**Crystals of space group I-42d: volume per atom, maximum atomic spin moment and formation energy**

Listed below are 9 crystals of space group I-42d together with their volume per atom, maximum atomic spin moment and formation energy, each obtained from a PBE calculation in VASP.

| crystal | volume per atom (Å³) | max. spin moment of an atom (μB) | formation energy (eV/atom) |
|---|---|---|---|
| VS2 | 25.25 | 1.1 | −0.62 |
| YNiSnSb | 23.94 | 0.0 | −0.43 |
| Ca3Co3Sb4 | 22.29 | 0.9 | −0.38 |
| V3ZnAu2 | 16.73 | 1.6 | 0.15 |
| Mn3Pt2Si | 15.15 | 3.7 | −0.29 |
| KCoO2 | 15.11 | 2.2 | −1.24 |
| NbCr3Rh2C | 13.31 | 1.7 | 0.08 |
| Cr3Pd3C | 13.12 | 2.5 | 0.14 |
| Cr3Ni2Ge | 12.91 | 2.7 | 0.06 |

Of the crystals listed, VS2 has the largest volume per atom, at 25.25 Å³, and Cr3Ni2Ge the smallest volume per atom, at 12.91 Å³. There is a general tendency for the maximum atomic spin moment to be smaller where the volume per atom is larger, although the pattern is not strict.

One departure from the trend involves Mn3Pt2Si and NbCr3Rh2C. The volume per atom is 15.15 Å³ for Mn3Pt2Si and 13.31 Å³ for NbCr3Rh2C, whereas the maximum atomic spin moment is 3.7 μB and 1.7 μB respectively, so the maximum atomic spin moment of Mn3Pt2Si is larger despite its larger volume per atom. Splitting the table, the 3 entries that contain chromium average 13.11 Å³ in volume per atom, compared with 19.75 Å³ for the others. Although the volume per atom of Mn3Pt2Si (15.15 Å³) is close to that of KCoO2 (15.11 Å³), their maximum atomic spin moments differ markedly: 3.7 μB against 2.2 μB.